For 12 crystals that contain silver, the following table gives the mean nearest-neighbour distance, formation energy and density as calculated with LDA in VASP 6.6.1. The mean atomic mass is fixed by the formula, so it is not a calculated result like the rest. These results do not show whether each crystal can be made. Some of them exist only on paper so far.

| crystal | structure | mean nearest-neighbour distance (Å) | mean atomic mass (u) | formation energy (eV/atom) | density (g/cm³) |
|---|---|---|---|---|---|
| AgTcO4 | I4_1/a | 1.8331 | 45 | −1.3801 | 6.1 |
| Ba2AgAuBi2 | P-6m2 | 3.0634 | 166 | −0.7541 | 9.0 |
| Al2GaAg3Se6 | C2 | 2.4456 | 77 | −0.4812 | 5.4 |
| AgAuPd4Sn4 | Pm | 2.6626 | 121 | −0.4001 | 10.7 |
| AgAuHgSiS4 | I-4 | 2.2720 | 83 | −0.3357 | 6.5 |
| MgAg2 | cubic Laves | 2.8337 | 80 | −0.1087 | 7.3 |
| AgAu5Sn2 | Pm | 2.8586 | 166 | −0.0775 | 15.3 |
| AgAu2Pt | P-6m2 | 2.7990 | 174 | −0.0020 | 18.1 |
| Cu5AgSn2 | Pm | 2.5980 | 83 | 0.0197 | 9.7 |
| Cu11Ag3Ir2 | P3m1 | 2.5259 | 88 | 0.1292 | 11.7 |
| Co2Cu11Ag3 | P3m1 | 2.4970 | 71 | 0.1591 | 9.9 |
| InAg3Se2 | Pmmm | 2.6209 | 99 | 0.2703 | 6.8 |

No crystal here goes above the mean nearest-neighbour distance of Ba2AgAuBi2, which is 3.0634 Å, or below that of AgTcO4, which is 1.8331 Å. As a rule of thumb, the mean atomic mass tends to be higher where the mean nearest-neighbour distance is larger. There are exceptions.

MgAg2 goes against this: its mean nearest-neighbour distance is larger than that of Cu11Ag3Ir2 (2.8337 Å against 2.5259 Å), yet its mean atomic mass is lower (80 u against 88 u). Co2Cu11Ag3 is a further exception. Its mean nearest-neighbour distance is larger than that of AgAuHgSiS4 (2.4970 Å against 2.2720 Å), yet its mean atomic mass is lower than that of AgAuHgSiS4 (71 u against 83 u). Compare MgAg2 with AgAu5Sn2: the mean nearest-neighbour distance is almost equal, 2.8337 Å against 2.8586 Å, while the mean atomic mass is 80 u against 166 u.